## Data brief: formation energy and mean nearest-neighbour distance of crystals of space group P4/mmm that contain oxygen

This brief records the formation energy and mean nearest-neighbour distance calculated for 9 crystals of space group P4/mmm that contain oxygen. All values came from PBEsol calculations run in VASP.

```
crystal,formation energy (eV/atom),mean nearest-neighbour distance (Å)
NaYSi2O6,-2.877,1.910
Ga3ClO4,-1.337,2.101
ScFeBi2O6,-1.648,2.072
Zr3HfO8,-3.546,2.187
La2AlFeO6,-2.958,2.041
Ti3SnPb2O9,-2.373,2.117
ReWO6,-1.924,1.884
La2CdGeO6,-2.241,2.097
ScVPb2O6,-2.143,2.079
```

Sorting by the formation energy did not bring the mean nearest-neighbour distance into any clear order here. The highest formation energy in the table belonged to Ga3ClO4 (-1.337 eV/atom), the lowest to Zr3HfO8 (-3.546 eV/atom).